The following table covers 6 crystals of space group C222 that contain oxygen and gives their effective electron mass, mean nearest-neighbour distance, lattice parameter c and lattice parameter b as calculated with WC in SIESTA.

| crystal | electron mass (mₑ) | mean nearest-neighbour distance (Å) | c (Å) | b (Å) |
|---|---|---|---|---|
| GeC2O6 | 0.787 | 1.436 | 5.1767 | 8.166 |
| Si2GeO6 | 0.679 | 1.642 | 5.6738 | 9.009 |
| HfSi2O6 | 0.570 | 1.663 | 5.9798 | 9.807 |
| Ti2SnO6 | 3.040 | 1.823 | 6.4294 | 10.154 |
| Zr2HfTiO8 | 0.782 | 2.008 | 5.5711 | 10.413 |
| Zr3HfO8 | 0.599 | 2.063 | 5.6597 | 10.629 |

In this set the lattice parameter b does not follow the lattice parameter c in any clear way. The lattice parameter c ranges from 5.1767 Å for GeC2O6 up to 6.4294 Å for Ti2SnO6.